Table of net spin moment per atom and density of states near the Fermi level: crystals of space group Cmmm

Each row gives the calculated net spin moment per atom and density of states near the Fermi level of one of 7 crystals of space group Cmmm (AM05, VASP 6.6.1). Before these calculations, the structures were relaxed using PBEsol.

| crystal | net moment per atom (μB) | DOS within 0.2 eV of the Fermi level (states/eV per atom) |
|---|---|---|
| Mn2AlB2 | 0.14 | 0.559 |
| NbVO4 | 0.30 | 0.577 |
| TaMn3Zn4 | 0.99 | 0.666 |
| MnFeNiPt | 1.67 | 1.301 |
| MnFe3 | 1.80 | 1.069 |
| MnFePdPt | 1.80 | 0.993 |
| Fe3Co4Pt | 1.89 | 0.683 |

The density of states near the Fermi level ranges from 0.559 states/eV per atom for Mn2AlB2 to 1.301 states/eV per atom for MnFeNiPt. In most pairs of crystals, the one with the higher density of states near the Fermi level also has the larger net spin moment per atom. MnFeNiPt goes against this: its density of states near the Fermi level is higher than that of Fe3Co4Pt (1.301 states/eV per atom against 0.683 states/eV per atom), yet its net spin moment per atom is smaller (1.67 μB against 1.89 μB). The 4 crystals that contain iron average 1.012 states/eV per atom in density of states near the Fermi level, the others 0.601 states/eV per atom.